### Crystals of space group R3m that contain phosphorus, with density, mean nearest-neighbour distance and formation energy

We calculated the density, mean nearest-neighbour distance and formation energy of 10 crystals of space group R3m that contain phosphorus with PBE, using VASP. The table collects the results. Unlike the other columns, the mean atomic mass is taken from the formula alone.

| crystal | density (g/cm³) | mean atomic mass (u) | mean nearest-neighbour distance (Å) | formation energy (eV/atom) |
|---|---|---|---|---|
| In4B3P7 | 4.3 | 50.6 | 2.21 | 0.136 |
| Al2Ga2BP5 | 3.1 | 35.9 | 2.26 | -0.340 |
| Ga2In2Sb3P | 5.1 | 95.7 | 2.67 | -0.087 |
| Ga5AsP4 | 4.2 | 54.7 | 2.39 | -0.400 |
| BSbP2 | 4.2 | 48.6 | 2.15 | 0.223 |
| Al4In4Sb4As3P | 4.6 | 81.9 | 2.56 | -0.221 |
| Ga3In2Sb4P | 5.2 | 95.7 | 2.64 | -0.109 |
| GaIn3Sb2P2 | 5.0 | 90.0 | 2.65 | -0.096 |
| Ga3In2As4P | 5.0 | 76.9 | 2.51 | -0.272 |
| Al4In3As3P4 | 3.9 | 57.2 | 2.47 | -0.382 |

Crystals with a larger mean nearest-neighbour distance mostly have a higher mean atomic mass too. In4B3P7 and Al2Ga2BP5 are one counterexample. The mean nearest-neighbour distance of Al2Ga2BP5 (2.26 Å) is larger than that of In4B3P7 (2.21 Å), but the mean atomic mass of Al2Ga2BP5 (35.9 u) is lower than that of In4B3P7 (50.6 u). The mean nearest-neighbour distance ranges from 2.15 Å for BSbP2 up to 2.67 Å for Ga2In2Sb3P.

Since PBE usually overestimates volumes slightly, the densities it gives are usually slightly too low.